# Crystals that contain silver and their calculated densities of states near the Fermi level

Calculations with vdW-DF-cx in Quantum ESPRESSO 7.5 give the densities of states near the Fermi level listed below for 6 crystals that contain silver. The crystal structures had been relaxed with PBE before these calculations. The mean atomic mass is given by the formula of each crystal and does not come from the calculations.

```
crystal,structure,DOS within 0.2 eV of the Fermi level (states/eV per atom),mean atomic mass (u)
Cu2Ag3PdSn2,Pm,0.31,99.3
Ag3Au2PdSn2,Pm,0.30,132.7
Ag3Pt,Pnnm,0.37,129.7
CdAg2,Immm,0.30,109.4
GaAg2Pt,F-43m,0.34,120.1
Ag3Pd,Pnnm,0.35,107.5
```

Knowing the density of states near the Fermi level of a crystal in this table gives no clear indication of its mean atomic mass.